Calculated lattice parameter c, lattice parameter b, electronic permittivity and static permittivity for crystals of space group Pnc2 that contain oxygen

Listed here are 8 crystals of space group Pnc2 that contain oxygen together with their lattice parameter c, lattice parameter b, electronic permittivity and static permittivity. The values were computed with PBE in VASP 6.6.1.

```json
[
  {"crystal": "TiGeO4", "c (Å)": 5.45, "b (Å)": 4.5174, "electronic relative permittivity": 6.01, "static relative permittivity": 28},
  {"crystal": "ZrTiO4", "c (Å)": 5.72, "b (Å)": 4.8265, "electronic relative permittivity": 5.95, "static relative permittivity": 41},
  {"crystal": "HfTiO4", "c (Å)": 5.72, "b (Å)": 4.7716, "electronic relative permittivity": 5.70, "static relative permittivity": 34},
  {"crystal": "TiSiO4", "c (Å)": 5.22, "b (Å)": 4.4053, "electronic relative permittivity": 5.68, "static relative permittivity": 29},
  {"crystal": "TiSnO4", "c (Å)": 5.75, "b (Å)": 4.7002, "electronic relative permittivity": 5.59, "static relative permittivity": 23},
  {"crystal": "HfGeO4", "c (Å)": 5.48, "b (Å)": 4.7981, "electronic relative permittivity": 4.77, "static relative permittivity": 23},
  {"crystal": "SnSiO4", "c (Å)": 5.66, "b (Å)": 4.5619, "electronic relative permittivity": 4.26, "static relative permittivity": 15},
  {"crystal": "SiGeO4", "c (Å)": 5.24, "b (Å)": 4.2458, "electronic relative permittivity": 4.03, "static relative permittivity": 14}
]
```

In general, the lattice parameter b is larger where the lattice parameter c is larger. Against the tendency, TiSnO4 shows a larger lattice parameter c than HfGeO4 (5.75 Å against 5.48 Å) together with a smaller lattice parameter b (4.7002 Å against 4.7981 Å). The mean lattice parameter b is 4.4043 Å among the 3 crystals that contain silicon and 4.7228 Å among the remainder.